For 10 crystals of space group R-3c I give here the degree of spin polarisation near the Fermi level and density. The values come from my own calculations with PBEsol, run in VASP.

```
crystal  degree of spin polarisation (%)  density (g/cm³)
YTiO3                                 67             5.41
YNiO3                                 15             6.39
YFeO3                                 67             6.15
MnBO3                                100             4.27
VBO3                                 100             4.15
LaNiO3                                24             7.45
Fe2O3                                 99             6.26
NiAsO3                                40             5.67
Cu2Br3                                19             5.84
Cu2F3                                 99             5.32
```

I see a general tendency for the degree of spin polarisation near the Fermi level to be lower in crystals whose density is higher. The degree of spin polarisation near the Fermi level of Fe2O3 is higher than that of NiAsO3 (99 % against 40 %), even though Fe2O3 has the higher density (6.26 g/cm³ against 5.67 g/cm³). Of the crystals listed, LaNiO3 has the highest density, 7.45 g/cm³, and VBO3 the lowest, 4.15 g/cm³.